On the density, minimum direct gap and volume per atom of crystals of space group R3m that contain germanium

In the table that follows, 6 crystals of space group R3m that contain germanium are listed together with their density, minimum direct gap and volume per atom, as calculated with TPSS in VASP. The mean atomic mass given in the table is not a result of the calculations but follows directly from the formula.

| crystal | density (g/cm³) | minimum direct gap (eV) | mean atomic mass (u) | volume per atom (Å³) |
|---|---|---|---|---|
| Si3Ge | 3.1 | 1.2 | 39.2 | 21.01 |
| SiGe3 | 4.5 | 0.3 | 61.5 | 22.75 |
| Si2GeN4 | 4.9 | 2.7 | 26.4 | 8.87 |
| GeC | 5.7 | 2.9 | 42.3 | 12.36 |
| HfSi4GeN8 | 5.9 | 1.6 | 34.0 | 9.53 |
| Si4GePbN8 | 6.1 | 1.1 | 36.0 | 9.81 |

The mean atomic mass and the volume per atom are broadly related in the same sense, a higher mean atomic mass usually going with a larger volume per atom. An exception is provided by GeC and Si3Ge. The mean atomic mass is higher for GeC, at 42.3 u compared with 39.2 u, yet the volume per atom of GeC is smaller, at 12.36 Å³ compared with 21.01 Å³. At one end of the range lies SiGe3, with a volume per atom of 22.75 Å³, and at the other end lies Si2GeN4, with a volume per atom of 8.87 Å³. The mean volume per atom is 9.40 Å³ among the 3 crystals that contain nitrogen and 18.71 Å³ among the remaining ones.